### Films that contain phosphorus: band gap, ionisation energy and electron affinity

Calculations with r2SCAN in VASP 6.6.1 gave band gap, ionisation energy and electron affinity for 10 films that contain phosphorus. The results are listed below.

| crystal | crystal structure | film | band gap (eV) | ionisation energy (eV) | electron affinity (eV) |
|---|---|---|---|---|---|
| Al5As3P2(11-20) | R3m | 5.9 Å | 0.63 | 5.64 | 5.01 |
| Al3GaInP5(11-20) | R3m | 5.9 Å | 0.81 | 5.73 | 4.92 |
| Ga3Sb2P(010) | Imm2 | 6.2 Å | 0.31 | 5.07 | 4.76 |
| AlGaIn2P4(010) | Cm | 8.1 Å | 1.67 | 5.65 | 3.98 |
| In3SbAsP(010) | Cm | 8.7 Å | 1.28 | 5.11 | 3.83 |
| Al4GaAsP4(010) | Cm | 3.9 Å | 2.48 | 6.13 | 3.64 |
| Al4GaP5(100) | Imm2 | 3.9 Å | 2.61 | 6.24 | 3.63 |
| Al3In2P5(11-20) | R3m | 4.0 Å | 2.44 | 6.03 | 3.59 |
| YPO4(110) | I4_1/amd | 12.2 Å | 5.54 | 7.69 | 2.16 |
| Ba2Sr2P2O(100) | I4/mmm | 9.6 Å | 0.94 | 2.26 | 1.33 |

YPO4(110) has the largest band gap in the table, 5.54 eV. The smallest band gap belongs to Ga3Sb2P(010), with 0.31 eV. A larger band gap mostly goes with a higher ionisation energy. In3SbAsP(010) and Al3GaInP5(11-20) break the trend. The band gap is larger for In3SbAsP(010) (1.28 eV) than for Al3GaInP5(11-20) (0.81 eV). The ionisation energy is lower for In3SbAsP(010) (5.11 eV) than for Al3GaInP5(11-20) (5.73 eV).